The table below lists the effective electron mass and band gap of 6 crystals of space group Pm that contain nitrogen, as calculated with rev-vdW-DF2 in CP2K. These calculations start from structures relaxed with a different method, PBEsol. Unlike the other columns, the mean atomic mass is obtained directly from the composition.

```json
[
  {"crystal": "GeSn5N8", "mean atomic mass (u)": 55.6, "electron mass (mₑ)": 0.133, "band gap (eV)": 0.4},
  {"crystal": "Al3As3N8", "mean atomic mass (u)": 29.8, "electron mass (mₑ)": 0.337, "band gap (eV)": 1.0},
  {"crystal": "Nb3Al3N8", "mean atomic mass (u)": 33.7, "electron mass (mₑ)": 1.076, "band gap (eV)": 1.6},
  {"crystal": "Ta3Al3N8", "mean atomic mass (u)": 52.6, "electron mass (mₑ)": 0.995, "band gap (eV)": 2.0},
  {"crystal": "ZrSi4GeN8", "mean atomic mass (u)": 27.7, "electron mass (mₑ)": 0.761, "band gap (eV)": 2.5},
  {"crystal": "Si5GeN8", "mean atomic mass (u)": 23.2, "electron mass (mₑ)": 0.514, "band gap (eV)": 4.2}
]
```

Of the crystals listed, Si5GeN8 has the largest band gap, 4.2 eV, and GeSn5N8 has the smallest band gap, 0.4 eV. An inverse relation between mean atomic mass and band gap is observed: a higher mean atomic mass mostly goes with a smaller band gap. A counterexample is Ta3Al3N8, whose mean atomic mass (52.6 u) is higher than that of Al3As3N8 (29.8 u) but whose band gap (2.0 eV) is larger than the value for Al3As3N8 (1.0 eV).